Calculated mean nearest-neighbour distance and density of crystals of space group P-6m2 that contain tellurium

SIESTA was used with LDA to calculate the mean nearest-neighbour distance and density of 8 crystals of space group P-6m2 that contain tellurium. The table gives the results. The mean atomic mass comes from the formula alone. No calculation is needed for it.

```json
[
  {"crystal": "TiReMo2Te8", "mean atomic mass (u)": 120.56, "mean nearest-neighbour distance (Å)": 2.7162, "density (g/cm³)": 8.1},
  {"crystal": "Pb6TeSe5", "mean atomic mass (u)": 147.14, "mean nearest-neighbour distance (Å)": 2.9899, "density (g/cm³)": 6.9},
  {"crystal": "TaMoTe2Se2", "mean atomic mass (u)": 115.01, "mean nearest-neighbour distance (Å)": 2.6610, "density (g/cm³)": 8.5},
  {"crystal": "MoSnTe4", "mean atomic mass (u)": 120.84, "mean nearest-neighbour distance (Å)": 2.8996, "density (g/cm³)": 7.5},
  {"crystal": "ReMoTe4", "mean atomic mass (u)": 132.09, "mean nearest-neighbour distance (Å)": 2.7025, "density (g/cm³)": 9.0},
  {"crystal": "WTeS", "mean atomic mass (u)": 114.50, "mean nearest-neighbour distance (Å)": 2.5668, "density (g/cm³)": 9.3},
  {"crystal": "In2TeSe", "mean atomic mass (u)": 109.05, "mean nearest-neighbour distance (Å)": 2.7260, "density (g/cm³)": 5.8},
  {"crystal": "MgSnTe2", "mean atomic mass (u)": 99.55, "mean nearest-neighbour distance (Å)": 2.8196, "density (g/cm³)": 4.4}
]
```

WTeS has the highest density in the table, at 9.3 g/cm³. MgSnTe2 has the lowest, at 4.4 g/cm³. Crystals with a larger mean nearest-neighbour distance mostly have a lower density. Pb6TeSe5 and MgSnTe2 break the tendency. With 2.9899 Å, the mean nearest-neighbour distance of Pb6TeSe5 is larger than the 2.8196 Å of MgSnTe2. Its density, 6.9 g/cm³, is higher than the 4.4 g/cm³ of MgSnTe2. The tendency fails for MoSnTe4 and In2TeSe too. With 2.8996 Å against 2.7260 Å, MoSnTe4 has the larger mean nearest-neighbour distance. Its density, 7.5 g/cm³, is higher than the 5.8 g/cm³ found for In2TeSe. The mean nearest-neighbour distance is almost equal for TiReMo2Te8 (2.7162 Å) and In2TeSe (2.7260 Å). The density is not: 8.1 g/cm³ for TiReMo2Te8, 5.8 g/cm³ for In2TeSe.